Data for crystals with the cubic perovskite structure: density and lattice parameter a

Listed below are 15 crystals with the cubic perovskite structure with their density and lattice parameter a. All values were computed with PBE using VASP.

| crystal | density (g/cm³) | a (Å) |
|---|---|---|
| BaMoO3 | 6.9 | 4.07 |
| MnIrB3 | 6.9 | 4.07 |
| RbCdF3 | 4.6 | 4.50 |
| CuAuS3 | 6.3 | 4.56 |
| YbAuS3 | 6.9 | 4.83 |
| ScTlS3 | 4.5 | 5.04 |
| GeSnTe3 | 5.9 | 5.45 |
| ScBiTe3 | 6.2 | 5.54 |
| KEuCu3 | 3.7 | 5.58 |
| MgAuI3 | 5.5 | 5.68 |
| SrAgI3 | 4.9 | 5.80 |
| SrTlBr3 | 4.2 | 5.95 |
| InCdI3 | 4.7 | 5.97 |
| CsPbBr3 | 4.4 | 6.01 |
| GaPbI3 | 4.3 | 6.33 |

Pair with matching density but differing lattice parameter a: CuAuS3 (6.3 g/cm³, 4.56 Å) and ScBiTe3 (6.2 g/cm³, 5.54 Å). A higher density mostly goes with a smaller lattice parameter a in these crystals. An exception is ScBiTe3: its density is higher than that of RbCdF3 (6.2 g/cm³ against 4.6 g/cm³), yet its lattice parameter a is larger (5.54 Å against 4.50 Å). Crystals that contain gold (3 in the table) average 6.2 g/cm³ in density, against 5.1 g/cm³ for the others.